The values in the following table, the effective hole mass and minimum direct gap of 7 crystals that contain chlorine, were obtained from PBE calculations in the unnamed code.

| crystal | structure | hole mass (mₑ) | minimum direct gap (eV) |
|---|---|---|---|
| InTlBrCl | P4mm | 0.4 | 1.771 |
| PbCl2 | rutile | 1.3 | 3.229 |
| In2Tl2IBr2Cl | P4mm | 0.4 | 1.553 |
| Cs2Sn2I3Cl3 | P-4m2 | 0.1 | 0.771 |
| LiCuCl2 | R-3m | 2.0 | 1.970 |
| BaClF | P4/nmm | 1.7 | 5.443 |
| Rb2Cd2I3Cl3 | P-4m2 | 0.6 | 0.894 |

The minimum direct gap ranges from 0.771 eV for Cs2Sn2I3Cl3 up to 5.443 eV for BaClF. On the whole, the minimum direct gap is larger where the effective hole mass is larger, although the rule is not strict. One exception is Rb2Cd2I3Cl3, which has a larger effective hole mass than InTlBrCl (0.6 mₑ against 0.4 mₑ) but a smaller minimum direct gap (0.894 eV against 1.771 eV).